## Point defects in crystals that contain silicon, maximum atomic spin moment and gap between filled and empty levels

Calculated with HSE06 in VASP, the maximum atomic spin moment and gap between filled and empty levels of 13 point defects in crystals that contain silicon are listed here.

| crystal | crystal structure | defect | max. spin moment of an atom (μB) | gap between filled and empty levels (eV) |
|---|---|---|---|---|
| BaSi2 | Pnma | Na-doped, cell of 24 atoms | 0.123 | 0.367 |
| MgCu2SiSe4 | Pmn2_1 | Sb-doped, cell of 32 atoms | 0.136 | 0.491 |
| SiN2 | Pa-3 | Rh-doped, cell of 48 atoms | 0.578 | 1.005 |
| MgSiN2 | Pna2_1 | 12.5% Se | 0.124 | 1.131 |
| Si5GeN8 | I-4 | N vacancy (next to 3 Si), cell of 27 atoms | 0.219 | 1.145 |
| Si3N4 | P31c | Mg-doped, cell of 28 atoms | 0.536 | 1.159 |
| SiC | zinc blende | V-doped, cell of 54 atoms | 1.009 | 1.392 |
| Si3Sn3N8 | C2 | Sn vacancy (site 2 of 2), cell of 27 atoms | 0.587 | 1.458 |
| ZrSiO4 | I4_1/a | As-doped, cell of 24 atoms | 0.358 | 1.633 |
| SiO2 | I-42d | 25% Bi | 0.305 | 1.879 |
| Ni2SiO4 | spinel | Pt-doped, cell of 28 atoms | 1.735 | 2.289 |
| ZnSiO3 | R3m | 8.33% N | 0.588 | 2.475 |
| Lu2Si2O7 | P4_12_12 | Si vacancy, cell of 43 atoms | 0.693 | 3.146 |

As a rule, though not in every case, the crystals with a larger maximum atomic spin moment also have a larger gap between filled and empty levels. The tendency fails for Rh-doped SiN2 and SiO2 with 25% Bi: maximum atomic spin moment 0.578 μB against 0.305 μB, gap between filled and empty levels 1.005 eV against 1.879 eV. The crystal with the larger maximum atomic spin moment, Rh-doped SiN2, has the smaller gap between filled and empty levels.